## Minimum direct gaps across crystals that contain potassium

Here are the minimum direct gaps of 15 crystals that contain potassium, as obtained from r2SCAN+D3(BJ) calculations with GPAW. These runs start from structures that had already been relaxed with PBE. The calculations do not produce the mean atomic mass. It is taken from the formula.

\begin{tabular}{lrr}
\hline
crystal & mean atomic mass (u) & minimum direct gap (eV) \\
\hline
K4SnS4 (P-43m) & 44.8 & 2.295 \\
K4LiAlF8 (C2/m) & 24.4 & 6.481 \\
KAuTe5 (Ibam) & 124.9 & 0.716 \\
KNaTe2H2 (Pm) & 53.2 & 2.749 \\
KNaO (half-Heusler) & 26.0 & 2.371 \\
K6CdTe4 (P6\_3mc) & 77.9 & 2.058 \\
KNaH2S2 (Pm) & 21.4 & 3.464 \\
K2SiF6 (Fm-3m) & 24.5 & 8.153 \\
KNa2S3 (Amm2) & 30.2 & 1.954 \\
KAuS5 (Ibam) & 56.6 & 2.037 \\
K6HgTe4 (P6\_3mc) & 86.0 & 1.672 \\
K4LiGaF8 (C2/m) & 27.5 & 5.399 \\
K2CuAs (Cmcm) & 54.2 & 1.493 \\
RbKBi2O4 (C2) & 75.8 & 2.348 \\
K4LiInF8 (C2/m) & 30.7 & 4.846 \\
\hline
\end{tabular}

There is a tendency for the minimum direct gap to be smaller where the mean atomic mass is higher. RbKBi2O4 and KNa2S3 go against this: the mean atomic mass of RbKBi2O4 is higher (75.8 u against 30.2 u), yet its minimum direct gap is larger (2.348 eV against 1.954 eV).

The mean minimum direct gap is 6.220 eV among the 4 crystals that contain fluorine and 2.105 eV among the others. Replacing one element by the next one down its group decreases the minimum direct gap at each step: K4LiAlF8 6.481 eV, K4LiGaF8 5.399 eV, K4LiInF8 4.846 eV. The minimum direct gap ranges from 0.716 eV for KAuTe5 up to 8.153 eV for K2SiF6.